The density and volume per atom of elemental crystals

This table gathers the density and volume per atom of 12 elemental crystals, all computed at the LDA level with GPAW 26.7.0.

| crystal | density (g/cm³) | volume per atom (Å³) |
|---|---|---|
| Zn (fcc) | 8.1 | 13.39 |
| W (bcc) | 19.9 | 15.35 |
| Zr (hcp) | 7.0 | 21.70 |
| Sb (fcc) | 7.8 | 25.83 |
| Sn (diamond) | 5.8 | 33.80 |
| Sb (R-3m) | 6.9 | 29.20 |
| Y (hcp) | 4.9 | 30.01 |
| W (fcc) | 19.5 | 15.67 |
| Mg (Fm-3m) | 1.5 | 26.46 |
| Na (bcc) | 1.1 | 33.39 |
| Se (Pm-3m) | 6.2 | 21.10 |
| Pd (fcc) | 12.5 | 14.13 |

The spread in volume per atom is bounded by Zn, at 13.39 Å³, and Sn, at 33.80 Å³. A higher density usually goes along with a smaller volume per atom, although the pattern is not strict.

The tendency does not hold everywhere. For W (bcc), the density is 19.9 g/cm³, above the 8.1 g/cm³ of Zn, but the volume per atom of W (bcc), 15.35 Å³, is larger than that of Zn, 13.39 Å³. The atoms of W (bcc) take up more room than those of Zn, yet W (bcc) is the denser crystal. The reason is its higher mean atomic mass, 183.84 u compared with 65.38 u. Sb (fcc) and Se form another exception: Sb (fcc) has the higher density (7.8 g/cm³ against 6.2 g/cm³), yet its volume per atom of 25.83 Å³ is larger than the 21.10 Å³ of Se. It may seem surprising that Sb (fcc) is denser than Se despite its atoms occupying more space. The explanation lies in the mass of those atoms: 121.76 u on average for Sb (fcc), against 78.97 u for Se.